Results for crystals of space group Cm: band gaps

This table holds calculated band gaps for 10 crystals of space group Cm. The method was SCAN, run in VASP. The geometries were not relaxed in these runs. They had been relaxed with PBE before. The mean atomic mass is not a calculated result. It follows from the formula.

\begin{tabular}{lrr}
\hline
crystal & mean atomic mass (u) & band gap (eV) \\
\hline
Al3In3AsP5 & 54.60 & 1.6 \\
Al2GaBN4 & 23.82 & 3.3 \\
Al2GaBAs4 & 54.27 & 0.3 \\
ScAl3In2N6 & 36.63 & 2.0 \\
Al2GaBP4 & 32.30 & 0.6 \\
Y2Sc3AlN6 & 35.31 & 0.7 \\
Al2In4Sb3N3 & 76.71 & 0.0 \\
Ga4Sb3As & 89.89 & 0.0 \\
Si2GeSn3C6 & 46.42 & 1.3 \\
In4Sb3As & 112.44 & 0.0 \\
\hline
\end{tabular}

One element moves down a group in the series Al2GaBN4 3.3 eV, Al2GaBP4 0.6 eV, Al2GaBAs4 0.3 eV. The band gap goes down every time. The band gap tends to fall as the mean atomic mass rises. It is mostly smaller where the mean atomic mass is higher. Al3In3AsP5 is an exception. Its mean atomic mass is higher than that of Al2GaBP4, 54.60 u against 32.30 u. Yet its band gap is larger, 1.6 eV against 0.6 eV.